## Table of mean nearest-neighbour distance and surface energy for films with (110) faces

This entry covers 10 films with (110) faces. Their mean nearest-neighbour distance and surface energy come from PET-MAD-S 1.6 calculations run in UPET.

```
crystal       crystal structure    film  mean nearest-neighbour distance (Å)  surface energy (J/m²)
Rb2BrCl(110)             P4/mmm  11.6 Å                                 3.40                  0.203
AuSn(110)             CsCl type  12.3 Å                                 2.96                  0.435
Ta3WMo2(110)             P4/mmm   9.0 Å                                 2.70                  2.948
CuPt2W(110)              P4/mmm   5.9 Å                                 2.66                  2.617
W6Mo(110)                  C2/m  13.0 Å                                 2.65                  3.735
ReTe2(110)                 Pa-3   9.2 Å                                 2.62                  1.044
Hf2TiC3(110)             I4/mmm  11.3 Å                                 2.20                  1.811
Ta3NbC4(110)             P4/mmm   4.5 Å                                 2.19                  1.833
SrGeF6(110)               Fm-3m   8.9 Å                                 1.87                  0.623
LaC2(110)                I4/mmm  13.8 Å                                 1.74                  0.618
```

Knowing the surface energy of a crystal in this table tells you little about its mean nearest-neighbour distance. The largest mean nearest-neighbour distance belongs to Rb2BrCl(110), and the smallest to LaC2(110).